### Oxygen interstitials: calculated maximum shift of a host atom, defect formation energy and maximum gap near the Fermi level

Calculated values of maximum shift of a host atom, defect formation energy and maximum gap near the Fermi level are reported here for 13 oxygen interstitials. They were obtained with VASP at the PBEsol level.

| crystal | crystal structure | defect | max. shift of a host atom (Å) | defect formation energy (eV) | max. gap near the Fermi level (eV) |
|---|---|---|---|---|---|
| KFeCl4 | P2_1/c | O interstitial, cell of 25 atoms | 0.868 | 0.418 | 0.8 |
| MgZn2CdO4 | Pm | O interstitial, cell of 33 atoms | 0.836 | 1.218 | 0.8 |
| La2I3Br3 | P-6 | O interstitial, cell of 25 atoms | 0.825 | -0.938 | 1.8 |
| MgS | rock salt | O interstitial, cell of 33 atoms | 0.658 | -0.872 | 2.7 |
| Mg3Zn5Se4S4 | Pm | O interstitial, cell of 33 atoms | 0.643 | -0.866 | 1.6 |
| GaAl3N4 | Pm-3m | O interstitial, cell of 33 atoms | 0.637 | 1.663 | 1.8 |
| ScGaN2 | P3m1 | O interstitial, cell of 37 atoms | 0.618 | -0.524 | 1.9 |
| Zn2CdSeS2 | P3m1 | O interstitial, cell of 25 atoms | 0.615 | -0.289 | 0.7 |
| Ba2ZrTiO6 | P4mm | O interstitial, cell of 31 atoms | 0.615 | 1.235 | 2.5 |
| HfGeO4 | I4_1/a | O interstitial, cell of 25 atoms | 0.555 | 2.166 | 4.1 |
| CdPbSeS | R3m | O interstitial, cell of 29 atoms | 0.551 | -0.771 | 0.7 |
| CdZnS2 | P3m1 | O interstitial, cell of 37 atoms | 0.503 | -0.287 | 1.4 |
| SiC | P3m1 | O interstitial, cell of 41 atoms | 0.449 | 0.956 | 1.3 |

Averaged over the 4 crystals that contain cadmium, the maximum gap near the Fermi level is 0.9 eV. For the other crystals the average is 2.1 eV. For the crystals considered here, knowing the maximum gap near the Fermi level gives little indication of the defect formation energy.

Only neutral defects were treated, with the pure elements taken as the source and sink of exchanged atoms.